Crystals of space group P-43m that contain tellurium and their lattice parameter a and Debye temperature

Calculations with GPAW at the PBE level furnish the lattice parameter a and Debye temperature of the 8 crystals of space group P-43m that contain tellurium collected in the following table.

| crystal | a (Å) | elastic Debye temperature (K) |
|---|---|---|
| Cd4Te3Se | 6.4931 | 164 |
| Zn4TeSe3 | 5.8426 | 254 |
| Hg4TeS3 | 6.1673 | 149 |
| Mg4TeSe3 | 6.1183 | 232 |
| Hg4Te3S | 6.4874 | 131 |
| Li3SbTe4 | 6.8330 | 95 |
| Hg4Te3Se | 6.5554 | 134 |
| Cd4TeSe3 | 6.2877 | 175 |

On the whole, crystals with a higher Debye temperature have a smaller lattice parameter a, though the tendency is not without exceptions. Compare Cd4Te3Se with Hg4TeS3. With 164 K against 149 K, Cd4Te3Se has a higher Debye temperature, yet its lattice parameter a of 6.4931 Å is larger than the 6.1673 Å of Hg4TeS3. Of the crystals in the table, Li3SbTe4 has the largest lattice parameter a, at 6.8330 Å, and Zn4TeSe3 the smallest, at 5.8426 Å.